**Point defects in crystals that contain oxygen: gap between filled and empty levels and maximum atomic spin moment**

The table below lists the gap between filled and empty levels and maximum atomic spin moment of 8 point defects in crystals that contain oxygen, all calculated with PBEsol in VASP.

| crystal | crystal structure | defect | gap between filled and empty levels (eV) | max. spin moment of an atom (μB) |
|---|---|---|---|---|
| CdSnO3 | R32 | Ag-doped, cell of 30 atoms | 0.000 | 0.400 |
| LiO | P6_3/mmc | close pair of Co dopants, cell of 72 atoms | 0.246 | 1.739 |
| ZrTiO4 | Pmma | O interstitial, cell of 49 atoms | 0.405 | 0.940 |
| MgZn2CdO4 | Pm | 6.25% N | 0.264 | 0.418 |
| SiGe3O8 | P2 | Ge vacancy (site 2 of 3), cell of 23 atoms | 0.000 | 0.450 |
| SnSiO4 | P2 | 8.33% N | 0.616 | 0.472 |
| Ba2ZnWO6 | Fm-3m | Ta-doped, cell of 40 atoms | 0.000 | 0.075 |
| InGaZnO4 | R3m | Li-doped, cell of 49 atoms | 0.000 | 0.200 |

On the whole, the maximum atomic spin moment goes up with the gap between filled and empty levels: where the gap between filled and empty levels is larger, the maximum atomic spin moment tends to be larger too. The tendency does not hold everywhere. Compare SnSiO4 with 8.33% N and LiO (close pair of Co dopants): the gap between filled and empty levels is 0.616 eV for SnSiO4 with 8.33% N and 0.246 eV for LiO (close pair of Co dopants), while the maximum atomic spin moment is 0.472 μB for SnSiO4 with 8.33% N and 1.739 μB for LiO (close pair of Co dopants), so the maximum atomic spin moment of SnSiO4 with 8.33% N is smaller.